Calculated lattice parameter a and density of states near the Fermi level (method LDA, code GPAW) are tabulated for 6 crystals of space group R-3m that contain selenium.

| crystal | a (Å) | DOS within 0.2 eV of the Fermi level (states/eV per atom) |
|---|---|---|
| ZnPbSe2 | 3.94 | 0.1 |
| TaSe2 | 3.39 | 0.5 |
| Cd2TeSe | 4.03 | 0.3 |
| Cd2SeS | 3.85 | 0.3 |
| Zn2TeSe | 3.78 | 0.3 |
| NaTiSe2 | 3.60 | 0.7 |

A higher density of states near the Fermi level mostly goes with a smaller lattice parameter a. Cd2TeSe and ZnPbSe2 do not follow this: Cd2TeSe has the higher density of states near the Fermi level (0.3 states/eV per atom against 0.1 states/eV per atom), but its lattice parameter a is larger (4.03 Å against 3.94 Å). The largest lattice parameter a belongs to Cd2TeSe and the smallest lattice parameter a to TaSe2.